Below are the density, minimum optical phonon frequency and mean nearest-neighbour distance of 8 crystals of space group P-6m2. The values come from PET-MAD-S 1.6 calculations done in UPET 0.3.1, not from measurement.

| crystal | density (g/cm³) | min. optical phonon at Γ (cm⁻¹) | mean nearest-neighbour distance (Å) |
|---|---|---|---|
| TaV2N3 | 9.613 | 173 | 2.1061 |
| Na6PN | 1.933 | 54 | 2.6263 |
| SrCdSi | 4.709 | 103 | 2.8818 |
| ZrTaNb2N4 | 9.719 | 100 | 2.2067 |
| CuPd2Bi | 10.567 | 112 | 2.6608 |
| InAu4Ge | 14.473 | -39 | 2.7818 |
| InCu4Ge | 8.690 | -71 | 2.5177 |
| InAg4Ge | 9.226 | -42 | 2.7779 |

The highest minimum optical phonon frequency belongs to TaV2N3, at 173 cm⁻¹. The lowest belongs to InCu4Ge, at -71 cm⁻¹. The minimum optical phonon frequency does not follow the mean nearest-neighbour distance in any clear way in this set.

In the phonon table, negative frequencies are how the code reports imaginary frequencies. An imaginary frequency means the structure is not stable in this form.